**Computed band gap, electron affinity and ionisation energy for films that contain lithium**

Using HSE06@PBE in GPAW 26.7.0, we calculated the band gap, electron affinity and ionisation energy of 8 films that contain lithium, and the results are collected in the table below. Each structure had first been relaxed with PBEsol, a separate method from that used for the calculations themselves.

```
crystal          crystal structure                     film  band gap (eV)  electron affinity (eV)  ionisation energy (eV)
LiNbS3(11-20)                  R-3                    9.2 Å          1.755                    4.97                    6.73
LiInAsCl(11-20)                R3m                    6.3 Å          1.780                    3.74                    5.52
Na3Li2I5(110)                    –  11 Å, Li at the surface          4.129                    2.45                    6.57
Li2GeO3(110)                Cmc2_1                    4.8 Å          5.116                    2.17                    7.28
Li2HfO3(010)                  C2/c                    8.9 Å          4.827                    1.92                    6.75
Li2HIO(001)                   Pnma                   13.0 Å          4.818                    1.71                    6.52
LiBr(001)                        –  14 Å, Li at the surface          6.067                    1.30                    7.37
NaLi2H3(10-10)               P-3m1                   13.1 Å          3.795                    1.04                    4.83
```

Of all the crystals here, LiBr(001) has the largest band gap, at 6.067 eV, and LiNbS3(11-20) the smallest band gap, at 1.755 eV. Where the band gap is larger, the ionisation energy is usually higher as well. One pair that breaks the pattern is Li2HIO(001) and LiNbS3(11-20). Although Li2HIO(001) has a larger band gap (4.818 eV, compared with 1.755 eV for LiNbS3(11-20)), its ionisation energy is lower (6.52 eV, compared with 6.73 eV).